Ran 11 crystals that contain caesium in ABINIT with PBE. The table lists the resulting formation energy and band gap.

```
crystal,structure,formation energy (eV/atom),band gap (eV)
Cs5Sr2Bi3,I4/mmm,-0.526,0.00
CsRbPtCl6,F-43m,-1.309,1.95
CsGeBrCl2,Cm,-1.347,1.57
CsInCl3,P6_3/mmc,-1.355,0.00
Cs4VBiCl12,P-3m1,-1.532,0.00
Cs4NbBiCl12,P-3m1,-1.639,0.86
CsScCl3,P6_3/mmc,-2.039,0.00
Cs2Li2SiO4,P-1,-2.163,3.81
Cs2Al2SO3,R-3m,-2.186,3.50
CsNbO3,R3m,-2.320,3.28
Cs4KF5,C2/m,-2.630,5.35
```

The 6 crystals that contain chlorine average 0.73 eV in band gap. The others average 3.19 eV. Trend: higher formation energy, smaller band gap. It holds for most rows, not all. One case that does not fit: CsRbPtCl6 against CsScCl3. The formation energy of CsRbPtCl6 is higher (-1.309 eV/atom against -2.039 eV/atom). Its band gap is larger (1.95 eV against 0.00 eV).